**Calculated volume per atom, density and formation energy of crystals of space group P6_3/mmc that contain lead**

The table lists the volume per atom, density and formation energy of 8 crystals of space group P6_3/mmc that contain lead, calculated with r2SCAN in GPAW 26.7.0.

```
crystal  volume per atom (Å³)  density (g/cm³)  formation energy (eV/atom)
PbSbS2                  27.29            5.979                       -0.12
PbSe                    35.88            6.623                       -0.55
Na2MgPb                 28.36            4.061                       -0.26
V3Pb                    16.16            9.248                        0.12
TaPbS2                  21.83            8.600                       -1.03
Li2MgPb                 22.54            4.519                       -0.33
MgAg2Pb                 22.43            8.279                        0.11
Ti3Pb                   18.37            7.927                       -0.14
```

Of all entries, V3Pb has the highest density (9.248 g/cm³) and Na2MgPb the lowest (4.061 g/cm³). The volume per atom mostly falls as the density rises: a higher density tends to mean a smaller volume per atom. One exception is PbSe. Its density is higher than that of Li2MgPb, 6.623 g/cm³ against 4.519 g/cm³, but its volume per atom is larger, 35.88 Å³ against 22.54 Å³. With heavier atoms on average (143 u against 61 u), PbSe ends up denser than Li2MgPb, even though each of its atoms occupies more volume. For the 3 crystals that contain magnesium, the mean density is 5.620 g/cm³. For the rest it is 7.675 g/cm³.